## Crystals of space group I-42m, calculated band gap and formation energy

For 11 crystals of space group I-42m, the band gap and formation energy were calculated at the PBE level in VASP 6.6.1. The results are tabulated below.

| crystal | band gap (eV) | formation energy (eV/atom) |
|---|---|---|
| Cu2HgSnS4 | 0.00 | -0.2922 |
| FeCu2SnS4 | 0.00 | -0.3367 |
| Cu2HgI4 | 0.57 | -0.3417 |
| Cu2ZnSnS4 | 0.00 | -0.4557 |
| Zn2InCuSe4 | 0.18 | -0.5689 |
| Ti2InAgO6 | 1.00 | -2.0812 |
| SrNb2PbO6 | 0.00 | -2.4433 |
| Ba6HfTiO10 | 2.80 | -2.8780 |
| SrHf2PbO6 | 3.44 | -2.9909 |
| Zr3GeO8 | 4.05 | -3.0011 |
| NaScZr2O6 | 3.04 | -3.0441 |

The formation energy ranged from -3.0441 eV/atom for NaScZr2O6 to -0.2922 eV/atom for Cu2HgSnS4. In most cases, the crystals with the larger band gap showed the lower formation energy. Against the tendency, Cu2HgI4 shows a larger band gap than SrNb2PbO6 (0.57 eV vs. 0.00 eV), while its formation energy is higher (-0.3417 eV/atom vs. -2.4433 eV/atom). The 5 crystals that contain copper had a mean formation energy of -0.3990 eV/atom, the others one of -2.7398 eV/atom.